## Table of volume per atom and basal-plane lattice thermal conductivity at 300 K for crystals that contain gallium

This table lists the volume per atom and basal-plane lattice thermal conductivity at 300 K of 9 crystals that contain gallium, calculated with PBEsol in the unnamed code.

\begin{tabular}{lrr}
\hline
crystal & volume per atom (Å³) & basal-plane lattice thermal conductivity at 300 K (W/(m K)) \\
\hline
Al3GaInSb5 (R3m) & 30.10 & 15.18 \\
GaAgTe2 (I-42d) & 29.83 & 2.77 \\
Al3GaSb4 (R3m) & 29.03 & 32.78 \\
Ga7Sb6As (R3m) & 27.70 & 18.73 \\
Al5GaAs6 (P3m1) & 22.82 & 46.49 \\
GaCuSe2 (I-42d) & 21.47 & 9.37 \\
Al2Ga3P5 (R3m) & 20.26 & 50.55 \\
GaIn2N3 (I-4m2) & 14.02 & 80.26 \\
Ga5InN6 (P3m1) & 12.02 & 110.16 \\
\hline
\end{tabular}

At 30.10 Å³, the volume per atom of Al3GaInSb5 is the largest volume per atom here. The smallest volume per atom is that of Ga5InN6, at 12.02 Å³. Crystals with a higher basal-plane lattice thermal conductivity at 300 K tend to have a smaller volume per atom.

Not every pair fits. The basal-plane lattice thermal conductivity at 300 K of Al3GaSb4 is higher than that of GaCuSe2 (32.78 W/(m K) against 9.37 W/(m K)), and still the volume per atom of Al3GaSb4 is larger (29.03 Å³ against 21.47 Å³). The mean volume per atom is 28.94 Å³ across the 3 crystals that contain antimony, compared with 20.07 Å³ across the others.